Take 11 crystals of space group I2_12_12_1. Their band gap and volume per atom, as listed below, were obtained from r2SCAN calculations in VASP. The mean atomic mass needs no calculation of this kind. You can read it off the formula.

```
crystal      mean atomic mass (u)  band gap (eV)  volume per atom (Å³)
AlBAs2                      46.91          1.204                 17.98
MgSnSeC                     58.50          0.608                 20.83
CdSiAsP                     61.60          1.501                 22.54
MgSiSbAs                    62.27          1.006                 26.63
InCuSeS                     72.35          0.216                 22.83
CdGeAsP                     72.73          0.649                 23.84
AlAgTeS                     73.63          1.474                 25.59
CdSnAsP                     84.25          0.351                 26.90
CdSiSbAs                    84.29          0.488                 27.10
CdPbAsP                    106.38          0.000                 28.49
Sr2Au3PdGe4                116.31          0.000                 21.03
```

Here is a series where one element moves down a group: CdSiAsP 1.501 eV, CdGeAsP 0.649 eV, CdSnAsP 0.351 eV, CdPbAsP 0.000 eV. The band gap goes down every time. Now compare the mean atomic mass with the band gap. Crystals whose mean atomic mass is higher mostly have a smaller band gap. This is a tendency, not a strict rule. Not every pair follows this. For AlAgTeS, the mean atomic mass is 73.63 u, above the 58.50 u of MgSnSeC. But the band gap of AlAgTeS is 1.474 eV, which is larger than the 0.608 eV of MgSnSeC. One more exception involves CdSiAsP and AlBAs2. On mean atomic mass, CdSiAsP is ahead with the higher value: 61.60 u against 46.91 u. On band gap, though, CdSiAsP comes out larger: 1.501 eV against 1.204 eV. The mean atomic mass of CdGeAsP is 72.73 u. That of AlAgTeS is 73.63 u, nearly the same. But their band gap values, 0.649 eV and 1.474 eV, are clearly apart.